The calculations cover 10 arsenic-doped crystals. They were run with CHGNet 0.3.0+D3(BJ) in the chgnet package. The table collects the resulting distance to the site's neighbours and change in volume per atom.

| crystal | crystal structure | defect | mean distance to neighbours (Å) | change in volume (%) |
|---|---|---|---|---|
| HfSnSe3S | P3m1 | As-doped, cell of 24 atoms | 2.69 | 0.39 |
| ZnCd2S3 | Imm2 | As-doped, cell of 30 atoms | 2.49 | 0.66 |
| SbSBr | Pnma | As-doped, cell of 24 atoms | 2.71 | 1.07 |
| Mo2Se3S | P3m1 | As-doped, cell of 24 atoms | 2.51 | -0.38 |
| WMoSe3S | P3m1 | As-doped, cell of 24 atoms | 2.53 | -0.34 |
| ZrHfSe2S2 | P3m1 | As-doped, cell of 24 atoms | 2.58 | 0.90 |
| MgCd2Te2Se | P3m1 | As-doped, cell of 24 atoms | 2.59 | -1.49 |
| Al2SeS | P-6m2 | As-doped, cell of 32 atoms | 2.38 | 1.38 |
| BaCd2P2 | P-3m1 | As-doped, cell of 30 atoms | 2.75 | 0.81 |
| MoSeS | P-3m1 | As-doped, cell of 36 atoms | 2.52 | -0.16 |

- As-doped Al2SeS has the largest change in volume per atom here, 1.38 %. As-doped MgCd2Te2Se has the smallest, -1.49 %.
- The distance to the site's neighbours does not follow the change in volume per atom in any clear way. Neither rises nor falls with the other.
- The 3 crystals that contain molybdenum have a mean change in volume per atom of -0.29 %. The others have a mean of 0.53 %.